# On the change in volume per atom, distance to the site's neighbours and density of states near the Fermi level of point defects in crystals that contain titanium

The following table holds the change in volume per atom, distance to the site's neighbours and density of states near the Fermi level of 9 point defects in crystals that contain titanium. Each value was obtained from a PBE calculation in VASP.

| crystal | crystal structure | defect | change in volume (%) | mean distance to neighbours (Å) | DOS within 0.4 eV of the Fermi level (states/eV per atom) |
|---|---|---|---|---|---|
| Ti3Ir | Pm-3n | Pt-doped, cell of 32 atoms | 0.2 | 2.819 | 1.3 |
| TiTaSi2 | Immm | Sb-doped, +1% biaxial strain in the (010) plane, cell of 32 atoms | 2.4 | 2.985 | 0.5 |
| Ti2O | CdI2 type | 5.56% V | −0.8 | 2.146 | 0.5 |
| Ti2NCl | P-6m2 | C-doped, cell of 36 atoms | 0.5 | 2.185 | 0.6 |
| ZrTi2N3 | I4/mmm | W-doped, cell of 30 atoms | 0.2 | 2.224 | 0.4 |
| Hf2Ti2AlN3 | P6_3/mmc | 25% Zr | 0.5 | 2.287 | 0.3 |
| TiNb2CN2 | I4mm | 25% O | 0.7 | 2.256 | 0.4 |
| TiNiSi2 | P4/mmm | Pd-doped, cell of 32 atoms | 1.5 | 2.713 | 0.5 |
| TiTaNb2C2 | P3m1 | 25% W | −0.3 | 2.137 | 0.5 |

Of all crystals in the table, Sb-doped TiTaSi2 has the largest distance to the site's neighbours, at 2.985 Å. The smallest distance to the site's neighbours belongs to TiTaNb2C2 with 25% W, at 2.137 Å. The change in volume per atom and the distance to the site's neighbours mostly rise together in this table. Compare TiNb2CN2 with 25% O with Pt-doped Ti3Ir. The change in volume per atom is 0.7 % for TiNb2CN2 with 25% O and 0.2 % for Pt-doped Ti3Ir. The distance to the site's neighbours, however, is 2.256 Å for TiNb2CN2 with 25% O and 2.819 Å for Pt-doped Ti3Ir, so it is smaller for TiNb2CN2 with 25% O. For the 4 crystals that contain nitrogen, the mean distance to the site's neighbours is 2.238 Å. It is 2.560 Å for all other crystals.